# Effective electron mass, volume per atom and effective hole mass of crystals of space group Pm

For 12 crystals of space group Pm, effective electron mass, volume per atom and effective hole mass were computed. The method was PBEsol, and the program was VASP. The table shows the results.

```
crystal	electron mass (mₑ)	volume per atom (Å³)	hole mass (mₑ)
MgZn2HgS4	0.14	21.5	0.4
Ag6AsPS8	0.16	21.2	0.8
ScAl2BN4	0.55	10.1	2.4
Al2BiSb	0.03	30.6	0.1
Y3GaN4	0.34	15.6	0.6
YSc4In3N8	0.39	12.1	0.6
Ga5In3N8	0.10	12.8	0.3
YSc4Al3N8	0.28	10.6	0.4
CsRbGe2I6	0.52	41.8	0.7
Nb3Al3N8	1.06	13.2	1.3
MgZnSn2Se4	0.28	26.6	0.5
Y2Al3B3N8	1.09	10.1	1.5
```

The effective electron mass is largest for Y2Al3B3N8 (1.09 mₑ) and smallest for Al2BiSb (0.03 mₑ). Sorted by effective hole mass, the crystals show a mostly rising effective electron mass. A crystal with a larger effective hole mass usually has a larger effective electron mass.

Ag6AsPS8 and Y3GaN4 break the trend. The effective hole mass is larger for Ag6AsPS8 (0.8 mₑ) than for Y3GaN4 (0.6 mₑ). The effective electron mass is smaller for Ag6AsPS8 (0.16 mₑ) than for Y3GaN4 (0.34 mₑ). Of the crystals in the table, 5 contain aluminium. Mean effective electron mass of this group: 0.60 mₑ. Mean effective electron mass of the others: 0.28 mₑ.

Some of these crystals exist only on paper. Calculations of this kind cannot tell which ones can be made.